## Calculated density, Young's modulus and transverse speed of sound for crystals that contain nickel

PET-OMat-S calculations with UPET 0.3.1 were performed for 9 crystals that contain nickel, and the resulting density, Young's modulus and transverse speed of sound are given in the table.

```
crystal             density (g/cm³)  Young's modulus (GPa)  transverse speed of sound (km/s)
FeNi2TeO6 (R3)                  6.0                 187.33                             3.480
Ti2Ta2Al5Ni (P4mm)              6.9                 181.98                             3.211
CoNi6IrSi4Ge4 (Pm)              7.9                 167.70                             2.829
MnFe2Ni6Pd3 (Pmm2)              9.4                 203.10                             2.896
Hf2NiPtSi4 (Pm)                10.0                 140.70                             2.288
Ni4W (I4/m)                    11.9                 237.88                             2.748
NiPtRu2 (Cmmm)                 13.9                 325.55                             3.019
NiIrRu2 (P3m1)                 14.1                 338.14                             3.048
MnFeNi3Ir3 (P-4m2)             14.3                 270.51                             2.781
```

The highest density is found for MnFeNi3Ir3 (14.3 g/cm³), the lowest for FeNi2TeO6 (6.0 g/cm³). In most cases, the Young's modulus is higher where the density is higher. An exception is provided by Hf2NiPtSi4 and FeNi2TeO6: Hf2NiPtSi4 has the higher density (10.0 g/cm³ against 6.0 g/cm³), yet its Young's modulus is lower (140.70 GPa against 187.33 GPa).